Mean nearest-neighbour distance, net spin moment per atom, density of states near the Fermi level and degree of spin polarisation near the Fermi level of crystals of space group R3m

This table covers 20 crystals of space group R3m. For each, the mean nearest-neighbour distance, net spin moment per atom, density of states near the Fermi level and degree of spin polarisation near the Fermi level were computed with PBEsol. VASP was used.

| crystal | mean nearest-neighbour distance (Å) | net moment per atom (μB) | DOS within 0.2 eV of the Fermi level (states/eV per atom) | degree of spin polarisation (%) |
|---|---|---|---|---|
| FeAgAsCl | 2.39 | 0.26 | 0.6 | 75.9 |
| VCdSb2 | 2.69 | 0.41 | 0.9 | 22.4 |
| FeNiPdPt | 2.53 | 1.00 | 1.0 | 47.3 |
| CrCdS2 | 2.39 | 1.00 | 0.5 | 100.0 |
| TiCrCo2Sb2 | 2.48 | 0.33 | 0.6 | 100.0 |
| Ti2O3 | 1.97 | 0.14 | 0.6 | 15.8 |
| ScGaCuO4 | 1.96 | 0.12 | 0.4 | 66.7 |
| FeCo2 | 2.39 | 1.82 | 1.0 | 34.1 |
| CeGa3B3 | 1.97 | 0.16 | 1.1 | 79.5 |
| MnCo3Ni | 2.41 | 0.86 | 1.3 | 24.2 |
| CaRu2PbO6 | 2.06 | 0.33 | 0.5 | 6.3 |
| MnInH3 | 1.84 | 0.20 | 0.3 | 2.9 |
| KVS2 | 2.59 | 0.50 | 1.1 | 100.0 |
| VSi4C5 | 1.89 | 0.09 | 0.2 | 33.0 |
| CrCuS2 | 2.26 | 0.75 | 0.5 | 90.8 |
| Co2NiPt | 2.46 | 1.06 | 1.1 | 67.5 |
| V2NiPtSi2 | 2.36 | 0.33 | 0.9 | 87.7 |
| FeCo3Ni | 2.45 | 1.56 | 1.2 | 62.5 |
| Ni2NF | 1.83 | 0.15 | 0.8 | 33.7 |
| Mn2CdNiSb2 | 2.57 | 1.24 | 0.5 | 14.8 |

Of all entries, the net spin moment per atom of FeCo2 is largest (1.82 μB). That of VSi4C5 is smallest (0.09 μB). The mean nearest-neighbour distance and the net spin moment per atom tend to rise together. A larger mean nearest-neighbour distance is mostly found with a larger net spin moment per atom.

VCdSb2 is an exception. Its mean nearest-neighbour distance is larger than that of FeCo2 (2.69 Å against 2.39 Å). Yet its net spin moment per atom, 0.41 μB, is smaller than that of FeCo2, 1.82 μB. The crystals that contain cobalt number 5. A mean net spin moment per atom of 1.13 μB is found for them, against 0.45 μB for the rest. KVS2 and Mn2CdNiSb2 have nearly the same mean nearest-neighbour distance: 2.59 Å and 2.57 Å. Their net spin moment per atom differs clearly, 0.50 μB against 1.24 μB.